**Calculated mean nearest-neighbour distance and effective hole mass for crystals of three elements**

This section looks at 17 crystals of three elements. For each of them, the mean nearest-neighbour distance and effective hole mass were calculated with HSE06, using VASP.

| crystal | mean nearest-neighbour distance (Å) | hole mass (mₑ) |
|---|---|---|
| RbPbBr3 (cubic perovskite) | 3.2168 | 0.17 |
| CsZnSb (P-6m2) | 3.1108 | 0.15 |
| Al2SbAs (P3m1) | 2.5195 | 0.25 |
| AlInAs2 (P3m1) | 2.5045 | 0.20 |
| KGaS2 (I-42d) | 2.4983 | 0.82 |
| MgHgS2 (I-42d) | 2.4782 | 0.61 |
| Al2TeS2 (I4_1md) | 2.3352 | 1.73 |
| GaCuS2 (I-42d) | 2.2984 | 0.50 |
| BaZrN2 (P4/nmm) | 2.2302 | 0.53 |
| B2SbAs (Cm) | 2.1170 | 0.28 |
| CaSn2O5 (C2/c) | 2.0009 | 1.98 |
| ScAlO3 (R3c) | 1.9101 | 1.03 |
| InAsF6 (R-3) | 1.9050 | 3.76 |
| Li3NbO4 (I-42m) | 1.8961 | 1.99 |
| GaCuO2 (R-3m) | 1.8927 | 2.31 |
| YVO4 (I4_1/amd) | 1.7996 | 4.14 |
| ScBN2 (R3m) | 1.7000 | 0.69 |

The mean nearest-neighbour distance ranges from 1.7000 Å for ScBN2 up to 3.2168 Å for RbPbBr3. The effective hole mass and the mean nearest-neighbour distance tend to move in opposite directions, so a larger effective hole mass usually comes with a smaller mean nearest-neighbour distance. An exception is KGaS2: its effective hole mass is larger than that of B2SbAs (0.82 mₑ against 0.28 mₑ), yet its mean nearest-neighbour distance is larger (2.4983 Å against 2.1170 Å). Likewise, CaSn2O5 does not follow the pattern when it is compared with ScBN2. With 1.98 mₑ for CaSn2O5 and 0.69 mₑ for ScBN2, CaSn2O5 has the larger effective hole mass, but its mean nearest-neighbour distance is larger (2.0009 Å against 1.7000 Å).